Results for crystals of three elements: density and mean nearest-neighbour distance

Listed below are 6 crystals of three elements with their density and mean nearest-neighbour distance. All values were calculated with PBEsol in GPAW 26.7.0.

```
crystal,density (g/cm³),mean nearest-neighbour distance (Å)
Rb2IBr (P4/mmm),3.515,3.5465
ZrV3Rh12 (Im-3m),11.150,2.6449
Li3AgCl4 (R-3m),3.223,2.5720
Ni6Ge2P (P-62m),8.562,2.2818
Al3AsN2 (P3m1),3.729,1.9911
CoAsO3 (P4mm),5.835,1.8859
```

Of all crystals listed, Rb2IBr has the largest mean nearest-neighbour distance, at 3.5465 Å, and CoAsO3 the smallest, at 1.8859 Å. Within this table, the density gives no clear indication of the mean nearest-neighbour distance.